On the formation energy, effective electron mass, band gap and volume per atom of crystals of space group C2/m that contain iodine

The following table holds calculated formation energy, effective electron mass, band gap and volume per atom for 7 crystals of space group C2/m that contain iodine. The calculations used PBE and were run in VASP.

| crystal | formation energy (eV/atom) | electron mass (mₑ) | band gap (eV) | volume per atom (Å³) |
|---|---|---|---|---|
| Ag2IBr | −0.33 | 0.2 | 0.8 | 27.166 |
| Bi4PIO4 | −0.83 | 0.2 | 0.4 | 20.578 |
| Ca4SeCI2 | −1.15 | 0.5 | 0.9 | 28.059 |
| Ca4TeCI2 | −1.04 | 0.5 | 0.9 | 30.126 |
| CsRbLi4I6 | −1.41 | 0.3 | 3.6 | 37.316 |
| GePbI4 | −0.42 | 0.5 | 1.1 | 39.283 |
| Ca4CSI2 | −1.18 | 0.5 | 0.9 | 27.041 |

The band gap and the volume per atom mostly rise together: crystals with a larger band gap usually show a larger volume per atom. Compare CsRbLi4I6 and GePbI4: the first has the larger band gap, 3.6 eV against 1.1 eV, but its volume per atom is smaller, 37.316 Å³ against 39.283 Å³. The largest volume per atom in the table belongs to GePbI4, the smallest volume per atom to Bi4PIO4. Volumes calculated with PBE tend to exceed measured ones a little, so the densities come out slightly low.